The table below lists the band gaps of 11 crystals of space group Cm that contain phosphorus, as calculated with RPBE in GPAW. Structural relaxation was carried out earlier with PBEsol, and the relaxed structures served as input for these calculations. Unlike the other columns, the mean atomic mass comes from the formula of each crystal rather than from the calculations.

```
crystal	band gap (eV)	mean atomic mass (u)
Au4Pb2SbAs2P	0.00	150.49
Au4Pb2SbAsP2	0.00	146.09
Au4Pb2SbP3	0.00	141.70
Ga2In4Sb2AsP3	0.00	84.17
GaIn2As2P	0.33	80.03
Al2In4Sb2AsP3	0.39	77.05
GaIn4AsP4	0.61	72.78
Al3In5As4P4	0.83	67.41
AlGaIn2P4	1.39	56.28
Al3Ga5As4P4	1.46	53.32
Al2Ga4SbP5	0.76	50.79
```

Averaged over the 5 crystals that contain aluminium, the band gap is 0.97 eV. For the rest of the table the mean is 0.16 eV. Comparing the columns shows that a smaller band gap mostly accompanies a higher mean atomic mass, even if the pattern has exceptions. The tendency does not hold for AlGaIn2P4 and Al2Ga4SbP5. Here the crystal with the higher mean atomic mass is AlGaIn2P4 (56.28 u against 50.79 u), but the band gap of AlGaIn2P4 (1.39 eV) is larger than that of Al2Ga4SbP5 (0.76 eV).